We calculated formation energy, electron–phonon coupling constant, elastic constant C33 and density of states near the Fermi level for 8 crystals of space group P4/mmm. The method was PBEsol and the program was the unnamed code. The results are collected in the table below.

| crystal | formation energy (eV/atom) | electron–phonon coupling λ | C33 (GPa) | DOS within 0.2 eV of the Fermi level (states/eV per atom) |
|---|---|---|---|---|
| HfTi3C4 | -0.8988 | 0.2 | 553.5 | 0.152 |
| ZrTaB2 | -0.5509 | 0.3 | 492.7 | 0.315 |
| Ta2RuW | -0.2732 | 0.2 | 451.2 | 0.438 |
| Ta2WMo3 | -0.1561 | 0.2 | 457.0 | 0.473 |
| NbWMo2 | -0.0990 | 0.2 | 476.0 | 0.478 |
| NbMo3 | -0.0854 | 0.3 | 460.4 | 0.515 |
| ZrTaSi2 | -0.4012 | 0.7 | 361.6 | 0.534 |
| Ti2NiW | -0.2195 | 0.5 | 278.5 | 0.905 |

HfTi3C4 has the highest elastic constant C33 in the table, 553.5 GPa. At the other end, Ti2NiW has the lowest elastic constant C33, 278.5 GPa. Sorting the rows by elastic constant C33 reveals a pattern. Crystals whose elastic constant C33 is higher tend to have a density of states near the Fermi level that is lower, though not in every case. Not every pair fits. Compare NbWMo2 (elastic constant C33 476.0 GPa, density of states near the Fermi level 0.478 states/eV per atom) with Ta2RuW (elastic constant C33 451.2 GPa, density of states near the Fermi level 0.438 states/eV per atom). The elastic constant C33 is higher for NbWMo2, and yet the density of states near the Fermi level is higher.